**Substitution energy and maximum gap near the Fermi level across point defects in crystals that contain scandium**

Here are 6 point defects in crystals that contain scandium with their substitution energy and maximum gap near the Fermi level. The values come from PBE calculations run in ABINIT.

```
crystal,crystal structure,defect,substitution energy (eV),max. gap near the Fermi level (eV)
YScAlN3,P3m1,"O-doped, cell of 24 atoms",-2.807,0.42
Sc2InN3,I4/mmm,"O-doped, cell of 30 atoms",-2.459,0.72
LiScS2,R-3m,"Cl-doped, cell of 28 atoms",0.090,1.68
ScNbO4,Pmc2_1,"Zr-doped, cell of 24 atoms",0.212,3.01
Sc2AlGaO6,R3,"Zr-doped, cell of 40 atoms",2.443,4.25
LuY2ScO6,P3m1,"Mg-doped, cell of 40 atoms",4.754,3.77
```

- The highest substitution energy here belongs to Mg-doped LuY2ScO6, at 4.754 eV. The lowest substitution energy belongs to O-doped YScAlN3, at -2.807 eV.
- Crystals with a higher substitution energy mostly have a larger maximum gap near the Fermi level as well, though not in every case.
- Mg-doped LuY2ScO6 doesn't fit that tendency. Its substitution energy is higher than that of Zr-doped Sc2AlGaO6 (4.754 eV against 2.443 eV), yet its maximum gap near the Fermi level is smaller (3.77 eV against 4.25 eV).
- Split the table by whether the crystals contain oxygen: the 3 that do average 2.470 eV in substitution energy, the others -1.725 eV.

All defects here are neutral. Their energies assume atoms are exchanged with the pure elements.